Computed formation energy, bulk modulus and estimated Vickers hardness across crystals of space group C2 that contain phosphorus

For 9 crystals of space group C2 that contain phosphorus, the formation energy, bulk modulus and estimated Vickers hardness were calculated with PET-OMAD-S using UPET, and the table gives the results. No calculation enters the mean atomic mass, which the formula alone fixes.

| crystal | formation energy (eV/atom) | mean atomic mass (u) | bulk modulus (GPa) | estimated Vickers hardness (GPa) |
|---|---|---|---|---|
| In7As2P5 | -0.1998 | 79.18 | 61.63 | 4.5 |
| AlIn4As3P2 | -0.2549 | 77.30 | 60.58 | 4.3 |
| Al2In2SbAs2P | -0.2636 | 73.27 | 58.98 | 4.3 |
| In2B2SbAs2P | 0.0556 | 69.23 | 83.64 | 7.1 |
| Ga6Sb2AsP3 | -0.2491 | 69.14 | 64.22 | 5.6 |
| Ga6SbAs2P3 | -0.2985 | 65.24 | 67.89 | 6.0 |
| Al2Ga4As3P3 | -0.3995 | 54.21 | 72.58 | 6.1 |
| Al4GaInAs2P4 | -0.4350 | 47.18 | 74.34 | 5.7 |
| Al2Ga4AsP2N3 | -0.4825 | 42.65 | 115.41 | 9.3 |

The bulk modulus and the estimated Vickers hardness mostly rise together across the table. Al4GaInAs2P4 and Ga6SbAs2P3 run against this tendency: Al4GaInAs2P4 has the higher bulk modulus (74.34 GPa against 67.89 GPa), yet its estimated Vickers hardness is lower, 5.7 GPa against 6.0 GPa.